# Calculated minimum direct gap and volume per atom of crystals that contain niobium

The minimum direct gap and volume per atom shown here for 16 crystals that contain niobium were not measured but calculated, with LDA as implemented in SIESTA 5.4.2. The mean atomic mass given in the table was not a result of the calculations but followed directly from the chemical formula.

```
crystal                   minimum direct gap (eV)  mean atomic mass (u)  volume per atom (Å³)
K2TaNbO6 (R3m)                                1.7                 44.80                 12.36
NbN (I4_1md)                                  0.6                 53.46                 10.54
NaNb2HO6 (R3)                                 3.0                 30.58                 11.37
Nb2O5 (Pmmn)                                  2.5                 37.97                 13.62
Ta3NbO10 (Pm)                                 2.4                 56.84                 13.47
Nb2SbAsO8 (P1)                                1.9                 42.54                 12.36
KNbO3 (cubic perovskite)                      2.1                 36.00                 12.43
K2TaNbO6 (P4/mmm)                             1.9                 44.80                 12.36
NaNbO3 (R3c)                                  2.6                 32.78                 11.57
LiNbO3 (C2/m)                                 3.4                 29.57                 11.36
Rb2NbVO6 (Fm-3m)                              0.6                 41.08                 11.89
LiNbO3 (R3m)                                  3.4                 29.57                 12.04
YNbO4 (Cmmm)                                  2.3                 40.97                 12.83
TaNbO5 (Pmm2)                                 2.3                 50.55                 13.53
Li2Nb2PbO7 (I4/mmm)                           2.1                 43.24                 11.43
YNbO4 (P2_1/c)                                2.1                 40.97                 12.70
```

- The mean atomic mass was almost equal for Rb2NbVO6 (41.08 u) and YNbO4 (Cmmm) (40.97 u), whereas the minimum direct gap was 0.6 eV for the former and 2.3 eV for the latter.
- On the whole, the minimum direct gap decreased as the mean atomic mass increased, so that crystals with a higher mean atomic mass mostly had a smaller minimum direct gap.
- A comparison of Ta3NbO10 and Rb2NbVO6 gave a contrary result: Ta3NbO10 had a higher mean atomic mass (56.84 u, against 41.08 u for Rb2NbVO6), but its minimum direct gap was larger (2.4 eV, against 0.6 eV).
- Separating the 3 crystals that contain lithium from the others gave a mean minimum direct gap of 3.0 eV for the former and 2.0 eV for the latter.

The calculations themselves did not show that all the crystals were attainable, and some were known only as theoretical structures.